Table of work function, density of states near the Fermi level, net spin moment per atom and mean nearest-neighbour distance for films that contain nickel

For 15 films that contain nickel, the work function, density of states near the Fermi level, net spin moment per atom and mean nearest-neighbour distance were computed with PBEsol using VASP, and the results are collected in the following table.

<table>
<tr><th>crystal</th><th>crystal structure</th><th>film</th><th>work function (eV)</th><th>DOS within 0.2 eV of the Fermi level (states/eV per atom)</th><th>net moment per atom (μB)</th><th>mean nearest-neighbour distance (Å)</th></tr>
<tr><td>MnNiTe2(11-20)</td><td>R-3m</td><td>5.7 Å</td><td>4.3</td><td>0.52</td><td>0.883</td><td>2.571</td></tr>
<tr><td>Ni3Mo2Si4(111)</td><td>–</td><td>9 Å, Mo at the surface</td><td>4.1</td><td>0.63</td><td>0.462</td><td>2.312</td></tr>
<tr><td>Tl2NiSnTe4(100)</td><td>I-42m</td><td>8.4 Å</td><td>4.7</td><td>0.77</td><td>0.212</td><td>2.742</td></tr>
<tr><td>Al3Fe2Ni5(110)</td><td>–</td><td>10 Å, Fe at the surface</td><td>4.8</td><td>0.78</td><td>0.694</td><td>2.429</td></tr>
<tr><td>Fe3Ni2(001)</td><td>Immm</td><td>19.7 Å</td><td>4.6</td><td>0.94</td><td>1.805</td><td>2.413</td></tr>
<tr><td>FeCoNi2B2(110)</td><td>Fmm2</td><td>5.4 Å</td><td>4.7</td><td>0.95</td><td>0.590</td><td>2.015</td></tr>
<tr><td>FeCoNiPt(110)</td><td>Pmm2</td><td>6.3 Å</td><td>5.2</td><td>0.98</td><td>1.440</td><td>2.474</td></tr>
<tr><td>Fe3Ni(110)</td><td>Fm-3m</td><td>4.0 Å</td><td>4.8</td><td>1.05</td><td>2.259</td><td>2.359</td></tr>
<tr><td>FeNi(10-11)</td><td>R-3m</td><td>6.4 Å</td><td>4.7</td><td>1.11</td><td>1.687</td><td>2.407</td></tr>
<tr><td>FeNi2Pd2Pt(100)</td><td>C2</td><td>4.3 Å</td><td>5.2</td><td>1.16</td><td>0.908</td><td>2.486</td></tr>
<tr><td>Fe2Ni(10-11)</td><td>CdI2 type</td><td>7.9 Å</td><td>5.0</td><td>1.18</td><td>1.995</td><td>2.381</td></tr>
<tr><td>GaNi3(111)</td><td>Cu3Au type</td><td>4.1 Å</td><td>5.0</td><td>1.28</td><td>0.281</td><td>2.420</td></tr>
<tr><td>Co2NiPt3(100)</td><td>C2/m</td><td>6.5 Å</td><td>5.5</td><td>1.44</td><td>0.972</td><td>2.561</td></tr>
<tr><td>NiPd(100)</td><td>C2/m</td><td>8.5 Å</td><td>5.2</td><td>1.63</td><td>0.546</td><td>2.500</td></tr>
<tr><td>Ni2Pt(110)</td><td>–</td><td>8 Å, Pt at the surface</td><td>5.3</td><td>1.71</td><td>0.540</td><td>2.427</td></tr>
</table>

The smallest work function was calculated for Ni3Mo2Si4(111), 4.1 eV, whereas Co2NiPt3(100) reaches the largest work function in the set, 5.5 eV. The work functions roughly follow the densities of states near the Fermi level, with the larger work functions found mostly among the crystals of higher density of states near the Fermi level. A counterexample is FeNi(10-11), whose density of states near the Fermi level (1.11 states/eV per atom) is higher than that of Al3Fe2Ni5(110) (0.78 states/eV per atom) but whose work function (4.7 eV) is smaller than the value for Al3Fe2Ni5(110) (4.8 eV). A mean work function of 5.3 eV is obtained for the 4 crystals that contain platinum, compared with 4.7 eV for the others.